This report covers 13 crystals of space group R-3. Their volume per atom, transverse speed of sound and elastic constant C12 were obtained from PBE calculations carried out with VASP 6.6.1. These results do not establish that all of the crystals can be made. Some of them have so far existed only on paper.

```
crystal    volume per atom (Å³)  transverse speed of sound (km/s)  C12 (GPa)
HfNiO3                     11.4                               2.8      159.1
Li2NbSbO6                  10.8                               4.4       54.0
Li6MoO6                     9.9                               4.0       66.9
CdSnO3                     13.6                               2.5      120.2
CaSnO3                     13.9                               3.3      109.8
TaSn2BiO6                  15.3                               2.1       86.0
CaPdBr6                    30.0                               1.4        9.2
Sc2SnPbO6                  14.6                               3.1      100.8
Hf8O13                     14.1                               2.7      113.2
Li2TaPO6                    9.1                               4.6       57.4
Sc2AlBiO6                  12.7                               3.6      118.7
LiNbO3                     11.4                               2.8       99.9
MgHfO3                     11.7                               3.3      129.2
```

We looked for a trend between the transverse speed of sound and the elastic constant C12 here and found none worth stating.